# Results for films that contain tellurium: electron affinity, band gap and ionisation energy

The table below holds the electron affinity, band gap and ionisation energy of 17 films that contain tellurium. All values were calculated with LDA in CP2K. Before these calculations, the structures were relaxed with PBEsol.

| crystal | crystal structure | film | electron affinity (eV) | band gap (eV) | ionisation energy (eV) |
|---|---|---|---|---|---|
| MgTe(11-20) | wurtzite | 11.4 Å | 3.64 | 2.5 | 6.2 |
| Cd5TeS4(11-20) | R3m | 8.4 Å | 4.43 | 1.4 | 5.8 |
| Cd3HgTe4(010) | Cm | 4.6 Å | 3.42 | 2.2 | 5.6 |
| Zn5Te3S2(11-20) | R3m | 6.1 Å | 3.85 | 1.7 | 5.6 |
| CdTe(11-20) | wurtzite | 9.2 Å | 3.85 | 1.7 | 5.5 |
| NaBiTe2(11-20) | R3m | 5.2 Å | 4.54 | 1.0 | 5.5 |
| Zn2HgTe3(11-20) | P3m1 | 6.6 Å | 3.78 | 1.5 | 5.3 |
| Zn5TeSeS3(100) | Imm2 | 5.9 Å | 3.86 | 1.3 | 5.2 |
| ZnHg4Te4Se(11-20) | R3m | 9.0 Å | 4.34 | 0.8 | 5.2 |
| CdPbTe2(11-20) | R-3m | 4.4 Å | 4.17 | 0.9 | 5.1 |
| Te8Se(100) | C2 | 11.1 Å | 4.44 | 0.6 | 5.0 |
| MnHgTeSe(11-20) | P3m1 | 6.6 Å | 4.70 | 0.2 | 4.9 |
| Pb5Te2Se3(100) | C2/m | 19.1 Å | 4.33 | 0.6 | 4.9 |
| KAlTe2(101) | I4/mcm | 10.7 Å | 3.13 | 1.8 | 4.9 |
| InTlTe2(101) | I4/mcm | 10.8 Å | 4.36 | 0.5 | 4.8 |
| InTe(101) | I4/mcm | 5.4 Å | 4.34 | 0.5 | 4.8 |
| Pb2TeSe(110) | Pmc2_1 | 16.1 Å | 4.53 | 0.3 | 4.8 |

No crystal in the table exceeds the band gap of MgTe(11-20) (2.5 eV), and none falls below that of MnHgTeSe(11-20) (0.2 eV). Where the band gap is larger, the electron affinity is mostly smaller. A counterexample is NaBiTe2(11-20), whose band gap of 1.0 eV is larger than the 0.5 eV of InTe(101), while its electron affinity, 4.54 eV, is larger than the 4.34 eV found for InTe(101). Cd5TeS4(11-20) and Pb5Te2Se3(100) form another exception. Although the band gap of Cd5TeS4(11-20) is larger (1.4 eV against 0.6 eV), its electron affinity is larger (4.43 eV against 4.33 eV). Averaged over the 6 crystals that contain selenium, the band gap is 0.6 eV, against 1.4 eV for the rest.